### Comparing maximum shift of a host atom and density of states near the Fermi level in point defects in crystals that contain platinum

The table below collects the maximum shift of a host atom and density of states near the Fermi level for 19 point defects in crystals that contain platinum, computed with rev-vdW-DF2 in VASP.

| crystal | crystal structure | defect | max. shift of a host atom (Å) | DOS within 0.4 eV of the Fermi level (states/eV per atom) |
|---|---|---|---|---|
| ZrPtSe2S2 | P3m1 | Se-on-S antisite (next to 3 Zr), cell of 24 atoms | 0.03 | 0.145 |
| PtSeS | P3m1 | S-on-Se antisite (site 1 of 3), cell of 36 atoms | 0.08 | 0.214 |
| TaPtSnS6 | P3m1 | Sn vacancy, cell of 35 atoms | 1.10 | 0.223 |
| TiPtS4 | P-3m1 | Ti-on-Pt antisite, cell of 24 atoms | 0.20 | 0.248 |
| Pt3Se4S2 | C2/m | Se-on-S antisite, cell of 27 atoms | 0.04 | 0.249 |
| PtSnSe4 | P-3m1 | Se-on-Pt antisite, cell of 24 atoms | 0.15 | 0.251 |
| Pt2Se3S | P3m1 | S interstitial, cell of 25 atoms | 1.18 | 0.254 |
| PtSe2 | CdI2 type | Pt-on-Se antisite, +2.4% biaxial strain in the (0001) plane, cell of 27 atoms | 0.16 | 0.260 |
| HfPtSe4 | P-3m1 | Pt vacancy, cell of 23 atoms | 0.76 | 0.265 |
| Pt3Te2Se2S2 | P3m1 | Pt-on-Te antisite (site 2 of 2), cell of 36 atoms | 0.17 | 0.303 |
| Pt2TeSeS2 | P3m1 | S vacancy (site 2 of 2), cell of 23 atoms | 0.14 | 0.318 |
| PtPBr | P3m1 | P vacancy, cell of 26 atoms | 0.31 | 0.356 |
| PtTeSe | P3m1 | Se vacancy, cell of 26 atoms | 0.23 | 0.375 |
| Pt2Te2SeS | Pm | Se interstitial, cell of 25 atoms | 1.87 | 0.394 |
| PtGeSb2Te5 | P3m1 | Sb vacancy (site 2 of 2), cell of 35 atoms | 0.20 | 0.479 |
| PdPtTe2 | R3m | Pd-on-Pt antisite, cell of 28 atoms | 0.01 | 0.493 |
| PtTe | R-3m | Te vacancy, cell of 27 atoms | 0.20 | 0.503 |
| PtMoTe4 | P-6m2 | Pt-on-Te antisite (next to 3 Mo), cell of 24 atoms | 0.13 | 0.549 |
| NiPtS2 | R3m | Ni-on-S antisite (next to 3 Ni), cell of 28 atoms | 0.21 | 0.598 |

Sorting these crystals by density of states near the Fermi level tells us nothing clear about their maximum shift of a host atom.